## Computed lattice parameter a and band gap for crystals of space group I4/mmm that contain iodine

The table collects the calculated lattice parameter a and band gap of 12 crystals of space group I4/mmm that contain iodine, obtained with PBE as implemented in GPAW 26.7.0.

\begin{tabular}{lrr}
\hline
crystal & a (Å) & band gap (eV) \\
\hline
CsK3I2Br2 & 7.26 & 3.810 \\
Cs2PdI6 & 9.23 & 0.540 \\
K4AsI & 7.82 & 0.000 \\
Na4AsI & 6.90 & 0.000 \\
Cs2SnI4Cl2 & 8.34 & 0.630 \\
K2ReI4Cl2 & 8.12 & 0.602 \\
Li4AsI & 6.06 & 0.000 \\
K2MgI4 & 5.87 & 2.493 \\
Sr2CuI2Cl4 & 8.26 & 0.000 \\
Li2PdI6 & 8.64 & 0.000 \\
Ag4AsI & 5.95 & 0.000 \\
CsRb3I2Br2 & 7.43 & 3.844 \\
\hline
\end{tabular}

The lattice parameter a and the band gap do not appear to be related in any systematic way here.